**Calculated maximum atomic spin moment and formation energy across crystals of space group P-43m that contain fluorine**

We run VASP 6.6.1 with PBEsol on 10 crystals of space group P-43m that contain fluorine and report their calculated maximum atomic spin moment and formation energy in the table. The formula alone fixes the mean atomic mass, so the calculations do not affect it.

```
crystal   mean atomic mass (u)  max. spin moment of an atom (μB)  formation energy (eV/atom)
Eu4Cl5F3                    70                             6.678                      -2.794
MnAgF4                      40                             3.706                      -1.637
MnInF4                      41                             4.264                      -1.996
MnHgF4                      55                             4.318                      -1.663
Ti4H7F                      18                             0.356                      -0.767
TiInF4                      40                             0.868                      -2.516
Ti4HF7                      27                             1.650                      -2.362
MnTlF4                      56                             3.689                      -1.957
Eu4ClF7                     65                             6.668                      -3.546
InCoF4                      42                             2.458                      -1.678
```

Of all entries, Eu4Cl5F3 has the largest maximum atomic spin moment, at 6.678 μB, and Ti4H7F has the smallest, at 0.356 μB. Where the mean atomic mass is higher, the maximum atomic spin moment is usually larger too.

An exception is MnTlF4, whose mean atomic mass of 56 u is higher than that of MnInF4 (41 u), while its maximum atomic spin moment, 3.689 μB, is smaller than that of MnInF4, 4.264 μB. For the 3 crystals that contain titanium, the mean maximum atomic spin moment is 0.958 μB, while the remaining crystals average 4.540 μB.